## Mean nearest-neighbour distance and formation energy across crystals of space group P-43m

For 11 crystals of space group P-43m, r2SCAN calculations in VASP yield the mean nearest-neighbour distance and formation energy shown in the table.

| crystal | mean nearest-neighbour distance (Å) | formation energy (eV/atom) |
|---|---|---|
| Y4Sb2S3 | 2.82 | -1.266 |
| Y4Pt4Ge3Sn | 2.79 | -1.037 |
| Y4Sb2Te3 | 3.02 | -0.974 |
| In7Au4Sb | 2.85 | -0.271 |
| In7Au4Pd | 2.81 | -0.263 |
| Mg3Sb2As4 | 2.73 | -0.206 |
| Mg7CdSi4 | 2.73 | -0.158 |
| V4Fe4BiSb3 | 2.50 | -0.003 |
| In4Sb3N | 2.48 | 0.003 |
| Mg3Cu3Bi4 | 2.75 | 0.112 |
| Sn7C | 2.51 | 0.408 |

Crystals with a higher formation energy mostly have a smaller mean nearest-neighbour distance. Compare Y4Sb2Te3 and Y4Sb2S3. The formation energy of Y4Sb2Te3 is higher, -0.974 eV/atom against -1.266 eV/atom, yet its mean nearest-neighbour distance of 3.02 Å is larger than the 2.82 Å of Y4Sb2S3. The formation energy ranges from -1.266 eV/atom for Y4Sb2S3 up to 0.408 eV/atom for Sn7C. Crystals that contain yttrium, 3 in all, average -1.092 eV/atom in formation energy, against -0.047 eV/atom for the remainder.